Computed values of minimum direct gap, ionisation energy and electron affinity for films with (110) faces

Values of minimum direct gap, ionisation energy and electron affinity are given for 12 films with (110) faces. All were obtained from HSEsol calculations performed with VASP. Before these calculations, the structures had been relaxed with PBEsol.

| crystal | crystal structure | film | minimum direct gap (eV) | ionisation energy (eV) | electron affinity (eV) |
|---|---|---|---|---|---|
| CaCl2(110) | fluorite | 11.7 Å | 5.7 | 7.1 | 1.36 |
| K4NiPtH4(110) | P4/mmm | 5.7 Å | 1.2 | 2.8 | 1.55 |
| NaCl(110) | rock salt | 15.8 Å | 5.7 | 7.3 | 1.61 |
| NaI(110) | rock salt | 6.8 Å | 3.9 | 6.1 | 2.21 |
| SiGe(110) | zinc blende | 7.9 Å, H-capped | 1.8 | 5.0 | 3.19 |
| ScInN2(110) | P4/mmm | 11.4 Å | 1.6 | 4.3 | 3.39 |
| PbS(110) | rock salt | 12.5 Å | 1.5 | 5.0 | 3.42 |
| GaCuSe2(110) | I-42d | 7.9 Å | 2.1 | 5.9 | 3.86 |
| SiS2(110) | I-42d | 13.6 Å | 3.5 | 7.5 | 4.09 |
| MgSiAs2(110) | I-42d | 4.2 Å | 1.8 | 5.8 | 4.10 |
| AgBr(110) | – | 14 Å, Ag at the surface | 2.0 | 6.3 | 4.36 |
| InCuSe2(110) | I-42d | 6.1 Å | 1.8 | 5.9 | 4.45 |

Where the ionisation energy is higher, the minimum direct gap is mostly larger too. SiS2(110) and CaCl2(110) are one exception. SiS2(110) has the higher ionisation energy of the two, 7.5 eV compared with 7.1 eV, while its minimum direct gap, 3.5 eV, is smaller than that of CaCl2(110), 5.7 eV.